**Calculated in-plane Young's modulus, mean nearest-neighbour distance and electron affinity across single layers**

For 6 single layers, we calculated in-plane Young's modulus, mean nearest-neighbour distance and electron affinity with rSCAN as implemented in GPAW, and the results are collected below.

| crystal | in-plane Young's modulus (N/m) | mean nearest-neighbour distance (Å) | electron affinity (eV) |
|---|---|---|---|
| MoSe2 | 110.5 | 2.53 | 4.11 |
| MoTe2 | 82.9 | 2.72 | 4.00 |
| CdI2 | 24.3 | 3.01 | 3.83 |
| CdBr2 | 26.6 | 2.79 | 3.76 |
| GaN | 115.4 | 1.87 | 3.15 |
| BN | 292.9 | 1.44 | 0.88 |

For the mean nearest-neighbour distance, the extremes are CdI2 (3.01 Å) and BN (1.44 Å). The order by in-plane Young's modulus is the order by mean nearest-neighbour distance reversed, for all entries.